Calculated formation energy, lattice parameter a and Fermi velocity of crystals of space group P4/mmm that contain carbon

The table lists formation energy, lattice parameter a and Fermi velocity for 7 crystals of space group P4/mmm that contain carbon. All values were calculated with SCAN in VASP 6.6.1.

| crystal | formation energy (eV/atom) | a (Å) | mean Fermi velocity (×10⁵ m/s) |
|---|---|---|---|
| TaNbC2 | −0.64 | 3.15 | 9.03 |
| TaWC2 | −0.12 | 3.10 | 8.72 |
| TaNbCN | −0.76 | 3.14 | 8.53 |
| HfNbCN | −1.29 | 3.16 | 8.20 |
| TiNbCN | −1.26 | 3.09 | 7.43 |
| TaVC2 | −0.54 | 3.06 | 5.51 |
| TaRuC2 | 0.15 | 3.09 | 3.38 |

The lattice parameter a is largest for HfNbCN (3.16 Å) and smallest for TaVC2 (3.06 Å). A higher Fermi velocity mostly goes with a larger lattice parameter a.

Compare TaWC2 and HfNbCN. For TaWC2, the Fermi velocity is 8.72 ×10⁵ m/s, for HfNbCN it is 8.20 ×10⁵ m/s. So the Fermi velocity of TaWC2 is higher. But the lattice parameter a of TaWC2, 3.10 Å, is smaller than that of HfNbCN, 3.16 Å. For the 4 crystals that contain niobium, the lattice parameter a averages 3.13 Å. For the remaining crystals it averages 3.08 Å.